For 9 crystals that contain niobium we calculated the Young's modulus and density with AM05, using SIESTA 5.4.2. The results are collected in the table below.

| crystal | Young's modulus (GPa) | density (g/cm³) |
|---|---|---|
| Li2TaNbO6 (R3) | 185.9 | 5.98 |
| NbN (rock salt) | 363.9 | 8.42 |
| NbN (WC type) | 560.3 | 8.31 |
| BaSr2Nb3O9 (P-3m1) | 245.6 | 6.16 |
| Ba2NbAlO6 (Fm-3m) | 277.2 | 6.46 |
| NbP (WC type) | 301.9 | 6.60 |
| NbP (P6_3/mmc) | 115.4 | 5.44 |
| BaNbO3 (cubic perovskite) | 257.5 | 6.77 |
| NbN (I4_1md) | 610.7 | 8.32 |

The highest density in the table is that of NbN (rock salt) (8.42 g/cm³), and the lowest is that of NbP (P6_3/mmc) (5.44 g/cm³). A higher density is, on the whole, accompanied by a higher Young's modulus.

The comparison of NbN (rock salt) with NbN (WC type) runs counter to this trend. Although NbN (rock salt) has the higher density of the two (8.42 g/cm³ against 8.31 g/cm³), its Young's modulus is lower (363.9 GPa against 560.3 GPa). Of the crystals in the table, 3 contain nitrogen. Their mean density is 8.35 g/cm³, whereas the remaining crystals average 6.24 g/cm³. NbN (rock salt) and NbN (I4_1md) have almost the same density (8.42 g/cm³ and 8.32 g/cm³) but clearly different values of the Young's modulus (363.9 GPa and 610.7 GPa).